The shear modulus, volume per atom and transverse speed of sound of 16 crystals that contain phosphorus are listed below. They were computed with VASP, using PBE.

| crystal | structure | shear modulus (GPa) | volume per atom (Å³) | transverse speed of sound (km/s) |
|---|---|---|---|---|
| Ga6PN5 | P31m | 88.0 | 13.034 | 4.0 |
| Be6BiAsP2 | Fmm2 | 52.0 | 15.132 | 3.4 |
| Al6As3P2N | P31m | 46.4 | 19.865 | 3.8 |
| Al5As2P3 | I-4m2 | 44.1 | 21.889 | 3.9 |
| Al3GaIn2P6 | P31m | 40.6 | 22.553 | 3.4 |
| Al4Ga2SbAs4P | C222 | 38.8 | 24.147 | 3.1 |
| Al3InAs3P | Pmm2 | 37.4 | 24.175 | 3.1 |
| Al4Sb2AsP | Cm | 34.9 | 25.895 | 3.1 |
| Al2In2As3P | Pmm2 | 33.3 | 25.573 | 2.8 |
| AlGaIn2As3P | Pmm2 | 33.1 | 25.674 | 2.7 |
| AlIn2As2P | Cm | 31.7 | 26.333 | 2.6 |
| Al2In2SbAs2P | Pm | 30.6 | 27.068 | 2.6 |
| In5AsP4 | I-4m2 | 29.9 | 27.057 | 2.5 |
| Al2In2Sb2AsP | Pm | 26.6 | 29.047 | 2.4 |
| K3P | P6_3/mmc | 6.1 | 36.162 | 1.9 |
| Cs2Rb2PCl | R-3m | 4.3 | 48.527 | 1.2 |

The table shows a link between the two properties. A higher shear modulus mostly comes with a higher transverse speed of sound. Compare Be6BiAsP2 with Al5As2P3. The shear modulus is higher for Be6BiAsP2 (52.0 GPa) than for Al5As2P3 (44.1 GPa). Still, the transverse speed of sound of Be6BiAsP2 is lower, at 3.4 km/s against 3.9 km/s. At the top of the range in transverse speed of sound stands Ga6PN5, with 4.0 km/s. At the bottom stands Cs2Rb2PCl, with 1.2 km/s.